Below are mean nearest-neighbour distance and band gap of 8 crystals that contain magnesium. We calculated them with VASP at the PBEsol level.

```
crystal,structure,mean nearest-neighbour distance (Å),band gap (eV)
MgHgTe2,P-4m2,2.796,0.583
MgScInC2,P-4m2,2.284,0.609
MgCdPt4,P-6,2.785,0.000
Mg3CdCu8,P-4m2,2.585,0.000
MgZn4O5,C2/m,2.118,1.318
BaMg2N2,P-3m1,2.326,0.999
MgSc3,Imm2,3.152,0.000
Mg7Zn,P-6m2,3.067,0.000
```

Compare MgHgTe2 and MgCdPt4. The mean nearest-neighbour distance is almost equal (2.796 Å and 2.785 Å). The band gap is clearly different (0.583 eV and 0.000 eV). Crystals with a larger mean nearest-neighbour distance mostly have a smaller band gap. An example against the trend: MgHgTe2 has a mean nearest-neighbour distance of 2.796 Å, Mg3CdCu8 one of 2.585 Å. The band gap of MgHgTe2 is 0.583 eV, which is larger than 0.000 eV for Mg3CdCu8.